Calculated density, effective electron mass and minimum direct gap for crystals that contain potassium

This memo covers 10 crystals that contain potassium. For each one the table gives density, effective electron mass and minimum direct gap, as calculated with PBEsol in VASP 6.6.1.

| crystal | structure | density (g/cm³) | electron mass (mₑ) | minimum direct gap (eV) |
|---|---|---|---|---|
| KSiAsO | R3m | 2.080 | 0.329 | 0.5 |
| KTa3O8 | Pmmn | 6.322 | 1.043 | 3.2 |
| K2TeI3Cl3 | R3m | 3.423 | 0.429 | 2.0 |
| KLaHfTiO6 | Pmm2 | 6.486 | 1.032 | 2.5 |
| KLa2TaO6 | P2_1/c | 6.416 | 0.928 | 4.1 |
| Rb2KNb3O9 | P3m1 | 5.304 | 0.785 | 2.5 |
| KZr2BiO6 | P4/mmm | 6.279 | 0.434 | 2.6 |
| KScSiO4 | P6_3 | 2.489 | 0.543 | 4.4 |
| KLaGeO4 | P4/nmm | 5.514 | 0.384 | 2.0 |
| KInP2O7 | C2 | 3.076 | 0.596 | 4.0 |

KLaHfTiO6 comes out on top for density with 6.486 g/cm³, while KSiAsO sits at the bottom with 2.080 g/cm³. In most cases a larger effective electron mass goes along with a higher density. KScSiO4 and KLaGeO4 are a case where it does not hold. KScSiO4 has 0.543 mₑ for effective electron mass and KLaGeO4 has 0.384 mₑ, yet the density of KScSiO4 is lower, at 2.489 g/cm³ against 5.514 g/cm³. If we split the table, the 3 crystals that contain lanthanum come to 6.139 g/cm³ on average for density, and the remaining ones to 4.139 g/cm³. One caveat: not all of these crystals are known to be makeable, and calculations of this kind do not settle that. Some are paper-only.